We ran PET-OMAD-S calculations in UPET 0.3.1 on 14 crystals of space group I4/mmm and collected their maximum zone-centre phonon frequency without LO shift and minimum optical phonon frequency in the table below.

```
crystal   max. phonon at Γ, no LO shift (cm⁻¹)  min. optical phonon at Γ (cm⁻¹)
InBi2N3                                  498.6                           -192.6
BaHg2As2                                 114.6                             46.6
Sr2SnO4                                  697.6                             79.6
ZrAl3                                    332.3                            126.4
Pd2W                                     224.9                            126.6
TaPd2                                    215.5                            127.0
TaGe2                                    211.9                            152.6
ScZn2                                    206.0                            155.1
Re2Si                                    350.0                            167.4
Zr2TiN3                                  615.8                            167.9
V2Sn                                     273.3                            179.5
ZnRe2                                    230.6                            180.2
ScCo2Si2                                 492.8                            196.7
NbAl2                                    315.6                            242.3
```

Knowing the maximum zone-centre phonon frequency without LO shift of a crystal here does not tell you much about its minimum optical phonon frequency. The maximum zone-centre phonon frequency without LO shift ranges from 114.6 cm⁻¹ for BaHg2As2 up to 697.6 cm⁻¹ for Sr2SnO4. A negative number in this phonon table stands for an imaginary frequency. When one appears, the structure is not stable in this form.